Table of maximum atomic spin moments: crystals that contain tungsten

PBEsol calculations in GPAW 26.7.0 gave the maximum atomic spin moments listed here for 18 crystals that contain tungsten. The mean atomic mass is not a calculated result but follows from the formula.

| crystal | max. spin moment of an atom (μB) | mean atomic mass (u) |
|---|---|---|
| MnW (R-3m) | 1.095 | 119 |
| TiW (P4/mmm) | 0.098 | 116 |
| Co7W3Mo3 (R3m) | 0.956 | 96 |
| Co3W (Cu3Au type) | 0.235 | 90 |
| Co3W (Pmmm) | 1.352 | 90 |
| ReWPb2O6 (Fm-3m) | 0.158 | 88 |
| VW4N5 (I4/m) | 1.686 | 86 |
| CrW3CN3 (Pm) | 0.937 | 82 |
| TiCo4W (F-43m) | 0.344 | 78 |
| FeCo3Cu3W (P-4m2) | 2.763 | 76 |
| Fe7W (Im-3m) | 2.408 | 72 |
| Ti2NbCo8W (Pmm2) | 0.349 | 70 |
| Nb2CrWN4 (Fmm2) | 1.301 | 60 |
| TiVW2O8 (Cm) | 0.838 | 50 |
| HfTi2WO8 (C222) | 0.509 | 49 |
| Fe2WB4 (Immm) | 0.652 | 48 |
| V2WMoO10 (P-4) | 0.568 | 39 |
| Ti2VWO8 (Cm) | 1.642 | 38 |

In this table, maximum atomic spin moment and mean atomic mass show no clear relation.